This covers 8 point defects in crystals that contain phosphorus. The maximum atomic spin moment and outward shift of the neighbours in the table were all obtained from PBEsol calculations in Quantum ESPRESSO.

| crystal | crystal structure | defect | max. spin moment of an atom (μB) | mean outward shift of neighbours (Å) |
|---|---|---|---|---|
| Al3As2P | I-4m2 | P vacancy, cell of 29 atoms | 0.04 | −0.2 |
| Li2Fe2AsP | Cmm2 | Fe-on-Li antisite (next to 1 As, 4 Fe and 4 P), +1% biaxial strain in the (110) plane, cell of 24 atoms | 2.68 | 0.0 |
| AlP | zinc blende | Al-on-P antisite, cell of 32 atoms | 0.26 | 0.2 |
| Al2AsP | R3m | As vacancy, +4.5% biaxial strain in the (0001) plane, cell of 27 atoms | 0.06 | −0.2 |
| CaCo2P2 | I4/mmm | Ca vacancy, cell of 24 atoms | 0.46 | 0.0 |
| BPO4 | I-4 | B-on-P antisite, cell of 30 atoms | 0.32 | −0.1 |
| Al2PN | R3m | P-on-Al antisite (4-fold site), cell of 28 atoms | 0.00 | −0.2 |
| LiZnPS4 | I-4 | Zn-on-P antisite, cell of 35 atoms | 0.33 | 0.2 |

There is a general tendency for the maximum atomic spin moment to be larger where the outward shift of the neighbours is larger, with some exceptions. A case that breaks the pattern is the Al-on-P antisite in AlP. Its outward shift of the neighbours is larger than that of the Fe-on-Li antisite in Li2Fe2AsP (0.2 Å vs. 0.0 Å), and still its maximum atomic spin moment is smaller, 0.26 μB against 2.68 μB for the Fe-on-Li antisite in Li2Fe2AsP. The largest maximum atomic spin moment here belongs to the Fe-on-Li antisite in Li2Fe2AsP, at 2.68 μB. The smallest maximum atomic spin moment belongs to the P-on-Al antisite in Al2PN, at 0.00 μB.